For 13 crystals that contain potassium, we calculated the volume per atom, electronic permittivity and shear modulus with PBE, using Quantum ESPRESSO, and the results are collected in the table below.

| crystal | structure | volume per atom (Å³) | electronic relative permittivity | shear modulus (GPa) |
|---|---|---|---|---|
| KTaO3 | cubic perovskite | 13.049 | 5.4 | 123.13 |
| KNaNbSbO6 | F-43m | 12.720 | 4.8 | 108.53 |
| KZnF3 | cubic perovskite | 14.008 | 2.4 | 33.20 |
| KNbO3 | R3m | 13.390 | 5.1 | 30.64 |
| K2LiAlF6 | Fm-3m | 12.698 | 2.1 | 22.26 |
| K4IF3 | Pm-3m | 29.713 | 2.1 | 9.81 |
| RbKH2 | P4/mmm | 25.492 | 2.8 | 9.39 |
| CsKGaAgF6 | F-43m | 17.227 | 2.5 | 9.07 |
| K4H3Br | Pm-3m | 29.232 | 2.6 | 9.03 |
| KAgSnF6 | F-43m | 19.462 | 2.3 | 7.79 |
| K3NaTe2 | P-4m2 | 42.853 | 3.7 | 6.12 |
| KI | rock salt | 45.837 | 2.8 | 5.80 |
| KNaH2S2 | Pm | 21.392 | 3.0 | 5.66 |

The values of the shear modulus span from 5.66 GPa, found for KNaH2S2, to 123.13 GPa, found for KTaO3. As a rule, though not without exceptions, a larger volume per atom goes along with a lower shear modulus in this set. An exception is K4IF3: its volume per atom is larger than that of KAgSnF6 (29.713 Å³ against 19.462 Å³), yet its shear modulus is higher (9.81 GPa against 7.79 GPa). With an almost equal volume per atom, 12.720 Å³ for KNaNbSbO6 and 12.698 Å³ for K2LiAlF6, the two crystals still differ clearly in their shear modulus: 108.53 GPa against 22.26 GPa.